### Bulk modulus, elastic constant C11 and minimum direct gap in crystals of space group F-43m

The table holds calculated bulk modulus, elastic constant C11 and minimum direct gap. It covers 16 crystals of space group F-43m. The calculations used PBE in Quantum ESPRESSO 7.5.

| crystal | bulk modulus (GPa) | C11 (GPa) | minimum direct gap (eV) |
|---|---|---|---|
| Cd4SiSnO8 | 134.8 | 176.49 | 0.5 |
| Zn4SiSnO8 | 158.4 | 183.23 | 1.3 |
| CsRbSnBr6 | 8.3 | 12.57 | 1.3 |
| KAgSnF6 | 34.8 | 56.50 | 1.7 |
| GeSnO4 | 91.2 | 103.05 | 1.8 |
| MgSc4ZnN4F4 | 95.8 | 134.79 | 1.9 |
| MgGa4CdO8 | 159.3 | 205.25 | 2.2 |
| CsRbSnCl6 | 9.3 | 14.28 | 2.5 |
| SnSiO4 | 104.5 | 119.04 | 2.8 |
| Mg4SiSnO8 | 148.2 | 225.23 | 3.1 |
| KAgSiF6 | 38.6 | 57.14 | 3.3 |
| SiGeO4 | 127.9 | 155.43 | 4.1 |
| CsRbHfCl6 | 9.1 | 14.20 | 4.2 |
| TiSiO4 | 111.9 | 134.83 | 4.2 |
| ZrSiO4 | 102.9 | 120.68 | 4.9 |
| SiCO4 | 178.8 | 234.76 | 5.8 |

- As a rule, the bulk modulus is higher where the elastic constant C11 is higher. The rule is not strict.
- Not every pair fits. For MgSc4ZnN4F4 the elastic constant C11 is 134.79 GPa and the bulk modulus is 95.8 GPa. For SnSiO4 they are 119.04 GPa and 104.5 GPa. The bulk modulus of MgSc4ZnN4F4 is lower, although its elastic constant C11 is higher.
- The elastic constant C11 is highest for SiCO4, 234.76 GPa, and lowest for CsRbSnBr6, 12.57 GPa.
- For the 3 crystals that contain rubidium, the elastic constant C11 averages 13.68 GPa. The remaining crystals average 146.65 GPa.